### Calculated bulk modulus, transverse speed of sound, Young's modulus and longitudinal speed of sound of crystals that contain niobium

The table lists the bulk modulus, transverse speed of sound, Young's modulus and longitudinal speed of sound of 13 crystals that contain niobium, calculated with PBEsol in the unnamed code.

| crystal | structure | bulk modulus (GPa) | transverse speed of sound (km/s) | Young's modulus (GPa) | longitudinal speed of sound (km/s) |
|---|---|---|---|---|---|
| ZrNb | Cmmm | 130.4 | 1.72 | 65.84 | 4.5 |
| TaNbRu3W | P4mm | 258.6 | 2.25 | 192.08 | 5.0 |
| Li4TaNbVBiO12 | R3 | 111.8 | 3.25 | 160.13 | 5.7 |
| NbAlCoCu | P4mm | 180.9 | 3.34 | 222.70 | 6.2 |
| NbMo2 | I4/mmm | 247.4 | 3.26 | 274.94 | 6.3 |
| NbAl2Ru3 | P-3m1 | 238.4 | 3.60 | 297.88 | 6.6 |
| Ba2TiNbO6 | P4/mmm | 181.9 | 4.11 | 272.47 | 7.1 |
| BaSrTiNbO6 | Pmmm | 182.7 | 4.15 | 261.99 | 7.3 |
| TiTaNbN3 | I4mm | 329.5 | 4.17 | 440.87 | 7.5 |
| NbCrN2 | Fd-3m | 302.4 | 3.97 | 316.53 | 7.8 |
| HfNbB4 | P6/mmm | 281.5 | 5.08 | 559.69 | 8.1 |
| NbN | NiAs type | 342.1 | 5.00 | 528.04 | 8.6 |
| Nb3Al3C5 | P6_3/mmc | 233.1 | 5.18 | 378.12 | 8.7 |

Where the Young's modulus is higher, the bulk modulus is usually higher too, although the relation is not strict. The tendency does not hold for Ba2TiNbO6 and TaNbRu3W. Although Ba2TiNbO6 has a higher Young's modulus (272.47 GPa, against 192.08 GPa for TaNbRu3W), its bulk modulus of 181.9 GPa is lower than the 258.6 GPa of TaNbRu3W. In terms of bulk modulus, NbN comes top with 342.1 GPa and Li4TaNbVBiO12 bottom with 111.8 GPa. Crystals that contain nitrogen, of which there are 3, have a mean bulk modulus of 324.7 GPa. The rest average 204.7 GPa.